Calculated defect formation energy and density of states near the Fermi level for point defects in crystals that contain germanium

We ran PBEsol calculations in VASP on 12 point defects in crystals that contain germanium, and what you see in the table are the resulting defect formation energy and density of states near the Fermi level.

```
crystal         crystal structure                                                       defect  defect formation energy (eV)  DOS within 0.4 eV of the Fermi level (states/eV per atom)
Si3GeSn2                     P3m1  Si-on-Sn antisite (next to 3 Ge and 1 Si), cell of 24 atoms                         -0.15                                                      0.076
Si4Ge3C                      Amm2            C-on-Si antisite (next to 4 Ge), cell of 32 atoms                          1.14                                                      0.127
Si3GeC2                      P3m1                                 Ge vacancy, cell of 23 atoms                         -0.98                                                      0.212
Si5GeSnC5                    P3m1                    C vacancy (site 3 of 5), cell of 35 atoms                          2.56                                                      0.217
Pt4Si3Ge                   Pmc2_1                             N interstitial, cell of 33 atoms                          1.70                                                      0.239
Pt8Si3Ge                     C2/m            Ge-on-Si antisite (site 2 of 2), cell of 24 atoms                          1.06                                                      0.260
Ge4Sn                        Imm2                   Ge vacancy (site 5 of 5), cell of 29 atoms                          2.09                                                      0.271
YAl2Ge2                     P-3m1                           Al-on-Y antisite, cell of 30 atoms                          2.90                                                      0.289
HfAgGe                     I4/mmm                            Hf interstitial, cell of 31 atoms                          3.53                                                      0.360
Ba4Mg2In2Si3Ge               Fmm2                                 In vacancy, cell of 23 atoms                          1.60                                                      0.510
Ti3Co3SiGe2                   P-6         Ge vacancy (next to 6 Co and 3 Ti), cell of 26 atoms                          2.83                                                      0.812
Ti5Ge3                   P6_3/mcm                                 Ge vacancy, cell of 31 atoms                          4.16                                                      0.868
```

The defect formation energy spans from -0.98 eV for the Ge vacancy in Si3GeC2 up to 4.16 eV for the Ge vacancy in Ti5Ge3. If you sort by defect formation energy, you'll see that the density of states near the Fermi level mostly goes up along with it, so a higher defect formation energy tends to come with a higher density of states near the Fermi level. If you compare the C vacancy in Si5GeSnC5 with the In vacancy in Ba4Mg2In2Si3Ge, it goes against the trend. The C vacancy in Si5GeSnC5 has the higher defect formation energy (2.56 eV against 1.60 eV), and still its density of states near the Fermi level (0.217 states/eV per atom) is lower than that of the In vacancy in Ba4Mg2In2Si3Ge (0.510 states/eV per atom). Likewise for the Hf interstitial in HfAgGe and the Ge vacancy in Ti3Co3SiGe2: the Hf interstitial in HfAgGe comes with the higher defect formation energy (3.53 eV versus 2.83 eV), and still the density of states near the Fermi level of the Hf interstitial in HfAgGe is lower than that of the Ge vacancy in Ti3Co3SiGe2, 0.360 states/eV per atom as opposed to 0.812 states/eV per atom. For the defect formation energy, the 8 crystals that contain silicon give a mean of 1.22 eV, and all the others a mean of 3.17 eV. All defects here carry no charge. Their energies assume that atoms are exchanged with the pure elements.